What follows is a table of 11 sheets that contain niobium together with their work function, density of states near the Fermi level and mean nearest-neighbour distance, each value calculated with PBE+D3(BJ) in the unnamed code.

| crystal | form | work function (eV) | DOS within 0.2 eV of the Fermi level (states/eV per atom) | mean nearest-neighbour distance (Å) |
|---|---|---|---|---|
| NbWMo2S8 | 2 layers | 5.85 | 0.32 | 2.405 |
| NbWS4 | 4 layers | 5.96 | 0.48 | 2.419 |
| NbMoS4 | single layer | 6.00 | 0.49 | 2.422 |
| NbVSnS6 | single layer | 5.84 | 0.41 | 2.428 |
| NbSnS4 | 2 layers | 5.72 | 0.43 | 2.476 |
| NbSbS4 | single layer | 5.59 | 0.19 | 2.496 |
| NbSeS | 2 layers | 5.82 | 0.78 | 2.511 |
| NbSnSe2S2 | 3 layers | 5.39 | 0.40 | 2.527 |
| NbMoSe4 | 4 layers | 5.52 | 0.59 | 2.546 |
| NbSe2 | 3 layers | 5.55 | 0.90 | 2.597 |
| NbWTe4 | 4 layers | 4.91 | 0.53 | 2.732 |

As a broad tendency, the crystals with a larger work function are the ones with a smaller mean nearest-neighbour distance, though not in every case. The tendency does not hold for NbMoS4 and NbWMo2S8. Here the crystal with the larger work function is NbMoS4 (6.00 eV against 5.85 eV), but the mean nearest-neighbour distance of NbMoS4 (2.422 Å) is larger than that of NbWMo2S8 (2.405 Å). The tendency is broken by NbSe2 and NbSnSe2S2 as well, since NbSe2 has the larger work function (5.55 eV against 5.39 eV) while its mean nearest-neighbour distance, 2.597 Å, is larger than the 2.527 Å of NbSnSe2S2. The largest work function in this set belongs to NbMoS4 (6.00 eV), and the smallest work function belongs to NbWTe4 (4.91 eV).